This report covers 18 point defects in crystals that contain oxygen. Their change in volume per atom and distance to the site's neighbours were obtained from PBE calculations carried out with VASP.

| crystal | crystal structure | defect | change in volume (%) | mean distance to neighbours (Å) |
|---|---|---|---|---|
| KLaTi2O6 | Amm2 | 16.7% P | 30.7 | 2.65 |
| ZrTiPb2O6 | Pmm2 | 16.7% P | 18.8 | 2.81 |
| SrCu2O2 | I4_1/amd | 25% F | 9.1 | 2.52 |
| ZrO2 | P4_2/nmc | 25% N | 2.9 | 2.17 |
| Na3SbO4 | P2/c | 12.5% N | 2.4 | 2.04 |
| Mg6ZnSnO8 | C2/m | 16.7% Al | 1.4 | 1.94 |
| WO3 | Im-3 | 12.5% Nb | 1.1 | 1.97 |
| Ca3SiO | Imma | 16.7% In | 0.8 | 2.69 |
| SiO2 | P6_322 | Ge-doped, cell of 36 atoms | 0.6 | 1.74 |
| MgZn3O4 | P3m1 | Fe-doped, cell of 32 atoms | 0.3 | 1.98 |
| NiWO4 | P2/c | Ga-doped, cell of 24 atoms | 0.3 | 2.02 |
| SrTiO3 | cubic perovskite | K-doped, cell of 35 atoms | 0.2 | 2.84 |
| Mg2ZnCdO4 | P4/mmm | Na-doped, cell of 32 atoms | 0.1 | 2.38 |
| HfTiPb2O6 | Pmm2 | 8.33% F | 0.1 | 2.10 |
| CaTa2PbO6 | I-42m | 8.33% N | -0.4 | 2.00 |
| Zn5Cd2O7 | R3m | 14.3% N | -0.5 | 2.01 |
| TiSiO4 | I4_1md | 25% V | -1.0 | 1.94 |
| ZrTi2O | Cmmm | 12.5% W | -2.2 | 3.07 |

Among these crystals, Ge-doped SiO2 has the smallest distance to the site's neighbours, 1.74 Å, while ZrTi2O with 12.5% W has the largest distance to the site's neighbours, 3.07 Å. The distance to the site's neighbours does not follow the change in volume per atom in any clear way across these crystals. If we split the table into the 3 crystals that contain zirconium and the rest, the mean distance to the site's neighbours comes out at 2.68 Å and 2.19 Å respectively.